The following table holds the densities of states near the Fermi level of 13 crystals that contain nickel. The values come from calculations in VASP with revTPSS. Structural relaxation was done in advance, with PBEsol. The mean atomic mass follows from the chemical formula and is not a result of the calculations.

| crystal | structure | mean atomic mass (u) | DOS within 0.2 eV of the Fermi level (states/eV per atom) |
|---|---|---|---|
| Y2NiSnO6 | P4/mmm | 45 | 0.12 |
| CoNiSi4 | P4/mmm | 38 | 0.18 |
| Tl4NiPtH4 | P4/mmm | 108 | 0.21 |
| LaScNiO4 | I4mm | 44 | 0.29 |
| NiPdB2 | Pmn2_1 | 47 | 0.37 |
| Ni3S2 | R32 | 48 | 0.39 |
| Co3NiSi3Ge | R3 | 49 | 0.39 |
| Ni3Se2 | R32 | 67 | 0.41 |
| NiSbS4 | P2/m | 51 | 0.48 |
| MnFe3NiPt3 | P2/m | 108 | 0.63 |
| Ni3Ag3Mo2 | Pm | 86 | 0.82 |
| LaNi5 | P6/mmm | 72 | 0.85 |
| TlNi2Se2 | I4/mmm | 96 | 0.93 |

Ordering the crystals by mean atomic mass shows that the density of states near the Fermi level is generally higher where the mean atomic mass is higher. The tendency does not hold for Tl4NiPtH4 compared with NiSbS4. Although the mean atomic mass of Tl4NiPtH4 is higher, at 108 u against 51 u, its density of states near the Fermi level of 0.21 states/eV per atom is lower than the 0.48 states/eV per atom of NiSbS4. TlNi2Se2 shows the highest density of states near the Fermi level in the table, 0.93 states/eV per atom. The lowest density of states near the Fermi level, 0.12 states/eV per atom, belongs to Y2NiSnO6.